**Table of distance to the site's neighbours, change in volume per atom, density of states near the Fermi level and maximum atomic spin moment for point defects in crystals that contain platinum**

We consider 9 point defects in crystals that contain platinum. Their distance to the site's neighbours, change in volume per atom, density of states near the Fermi level and maximum atomic spin moment were calculated with the unnamed plane-wave code at the HSE06 level and are listed below.

| crystal | crystal structure | defect | mean distance to neighbours (Å) | change in volume (%) | DOS within 0.4 eV of the Fermi level (states/eV per atom) | max. spin moment of an atom (μB) |
|---|---|---|---|---|---|---|
| CoPtO2 | R-3m | Ni-doped, cell of 28 atoms | 1.98 | 1.00 | 0.1 | 1.692 |
| VPt3 | I4/mmm | 6.67% Au | 2.79 | 0.96 | 0.6 | 1.932 |
| AlPt | P2_13 | 6.25% Mn | 2.73 | 0.90 | 0.1 | 4.290 |
| TiPt3 | Cu3Au type | Mn-doped, cell of 32 atoms | 2.78 | 0.19 | 0.3 | 4.192 |
| Ag3Pt | Cu3Au type | Co-doped, cell of 32 atoms | 2.87 | -0.10 | 0.2 | 2.058 |
| Al2Pt | antifluorite | Fe-doped, cell of 48 atoms | 2.54 | -0.17 | 0.3 | 2.437 |
| FePt3 | P4/mmm | Co-doped, cell of 32 atoms | 2.72 | -0.38 | 0.4 | 3.911 |
| Mg2Pt | I4/mcm | Mn-doped, cell of 24 atoms | 2.70 | -0.39 | 0.3 | 4.523 |
| MnPt3 | Cu3Au type | Ni-doped, cell of 32 atoms | 2.74 | -0.59 | 0.5 | 4.346 |

The largest maximum atomic spin moment is found for Mn-doped Mg2Pt and the smallest for Ni-doped CoPtO2. The change in volume per atom and the maximum atomic spin moment tend to move in opposite directions: where the change in volume per atom is larger, the maximum atomic spin moment is usually smaller. An exception is AlPt with 6.25% Mn. Its change in volume per atom of 0.90 % exceeds the -0.17 % of Fe-doped Al2Pt, but its maximum atomic spin moment, 4.290 μB, is larger than that of Fe-doped Al2Pt, 2.437 μB.